Computed density of states near the Fermi level, defect formation energy and maximum shift of a host atom of point defects in crystals that contain germanium

The table lists the density of states near the Fermi level, defect formation energy and maximum shift of a host atom of 9 point defects in crystals that contain germanium, which we calculate with PBEsol in VASP 6.6.1.

\begin{tabular}{lrrrrr}
\hline
crystal & crystal structure & defect & DOS within 0.4 eV of the Fermi level (states/eV per atom) & defect formation energy (eV) & max. shift of a host atom (Å) \\
\hline
WSiGe & I4mm & W-on-Ge antisite, cell of 27 atoms & 0.327 & 2.87 & 0.057 \\
Si4Ge3C & R3m & Si vacancy (site 1 of 4), cell of 31 atoms & 0.216 & 1.75 & 0.346 \\
Sr2Cu2SiGe & Pmm2 & Ge vacancy, cell of 23 atoms & 0.486 & 1.67 & 0.185 \\
Si4GeSn3 & P3m1 & Si vacancy (site 3 of 4), cell of 31 atoms & 0.163 & 1.62 & 1.967 \\
Si5Ge2SnC4 & Cm & C vacancy (site 2 of 4), cell of 23 atoms & 0.194 & 1.51 & 0.257 \\
Si6GeC5 & Cm & Si vacancy (site 4 of 6), cell of 23 atoms & 0.154 & 0.97 & 0.439 \\
Si3Ge3SnC & Pmm2 & Sn-on-Si antisite (next to 2 C), cell of 32 atoms & 0.198 & 0.18 & 0.279 \\
Si4GeC3 & Amm2 & Ge vacancy, cell of 31 atoms & 0.125 & -0.71 & 0.456 \\
Ti2Ag2SiGe & Pmn2\_1 & Ti-on-Ag antisite (next to 2 Ag, 3 Ge, 1 Si and 6 Ti), cell of 24 atoms & 0.707 & -1.12 & 0.080 \\
\hline
\end{tabular}

Where the maximum shift of a host atom is larger, the density of states near the Fermi level is usually lower. An exception is the Si vacancy in Si4Ge3C, whose maximum shift of a host atom of 0.346 Å is larger than that of the C vacancy in Si5Ge2SnC4 (0.257 Å), while its density of states near the Fermi level, 0.216 states/eV per atom, is higher than that of the C vacancy in Si5Ge2SnC4, 0.194 states/eV per atom. At 1.967 Å, the maximum shift of a host atom of the Si vacancy in Si4GeSn3 exceeds that of every other crystal here, and at 0.057 Å, the maximum shift of a host atom of the W-on-Ge antisite in WSiGe falls below all the rest.

The energies given are for neutral defects and for exchange of atoms with the pure elements.